Calculated phonon-limited resistivity at 300 K, density and product of resistivity and mean free path for crystals of two elements

The values of phonon-limited resistivity at 300 K, density and product of resistivity and mean free path below were calculated, not measured. They cover 13 crystals of two elements and were obtained with r2SCAN in the unnamed plane-wave code.

```
crystal    structure  resistivity from phonons at 300 K (μΩ cm)  density (g/cm³)  resistivity × mean free path (×10⁻¹⁶ Ω m²)
CuAg3     Cu3Au type                                       2.51           10.117                                        8.64
LiPd         WC type                                       3.09            6.858                                       12.28
Cu2Pt           Cmcm                                       3.37           13.824                                       11.81
ZnPt         WC type                                       5.83           14.866                                        7.71
TaSi2         I4/mmm                                       9.79            9.048                                       12.76
RhRu         WC type                                      10.38           12.453                                        4.85
MoGe         WC type                                      15.01            8.840                                       19.31
ScSb       rock salt                                      16.60            5.438                                       50.12
NiI        rock salt                                      17.06            7.658                                        8.47
LiLu       CsCl type                                      21.42            6.343                                       13.37
YRh2     cubic Laves                                      24.99            9.287                                       16.54
Ti4O           Pm-3m                                      28.46            4.830                                       11.36
LiZr       CsCl type                                      40.91            4.281                                       10.72
```

The highest density belongs to ZnPt. The lowest belongs to LiZr. Where the phonon-limited resistivity at 300 K is higher, the density is usually lower. One exception involves RhRu and LiPd. Of the two, RhRu has the higher phonon-limited resistivity at 300 K, 10.38 μΩ cm to 3.09 μΩ cm. Its density, at 12.453 g/cm³, is higher than the 6.858 g/cm³ of LiPd. The 3 crystals that contain lithium have a mean density of 5.827 g/cm³. The others average 9.636 g/cm³.